# Vanadium-doped crystals: calculated distance to the site's neighbours and change in volume per atom

Listed below are the distance to the site's neighbours and change in volume per atom of 14 vanadium-doped crystals, as calculated using MACE-MPA-0+D3(BJ) and the MACE code.

| crystal | crystal structure | defect | mean distance to neighbours (Å) | change in volume (%) |
|---|---|---|---|---|
| WSe2 | P6_3/mmc | V-doped, cell of 24 atoms | 2.498 | 0.354 |
| Mo4Se5S3 | P3m1 | V-doped, cell of 36 atoms | 2.424 | 0.019 |
| TiSnS4 | P3m1 | V-doped, cell of 24 atoms | 2.422 | -0.912 |
| SnS2 | CdI2 type | V-doped, cell of 27 atoms | 2.421 | -2.603 |
| W4Se3S5 | P3m1 | V-doped, cell of 36 atoms | 2.416 | -0.142 |
| MoS2 | P6_3/mmc | V-doped, cell of 24 atoms | 2.363 | -0.167 |
| W2MoS6 | Cm | V-doped, cell of 36 atoms | 2.352 | -0.167 |
| ZnS | wurtzite | V-doped, cell of 48 atoms | 2.314 | -0.046 |
| MoN2 | P6_3/mmc | V-doped, cell of 24 atoms | 2.084 | -1.608 |
| Al2O3 | R-3c | V-doped, cell of 40 atoms | 2.011 | 1.465 |
| Ba2HfO4 | I4/mmm | V-doped, cell of 35 atoms | 2.007 | -1.950 |
| GeSnO4 | Cmmm | V-doped, cell of 24 atoms | 1.966 | -2.230 |
| HfGeO4 | Pmn2_1 | V-doped, cell of 24 atoms | 1.963 | -2.497 |
| SiC | P6_3mc | V-doped, cell of 48 atoms | 1.926 | 0.555 |

We find no systematic dependence of the distance to the site's neighbours on the change in volume per atom among these crystals. For the 4 crystals that contain oxygen, the mean distance to the site's neighbours amounts to 1.987 Å. The remaining crystals average 2.322 Å. Among the crystals considered, V-doped WSe2 has the largest distance to the site's neighbours (2.498 Å) and V-doped SiC the smallest (1.926 Å).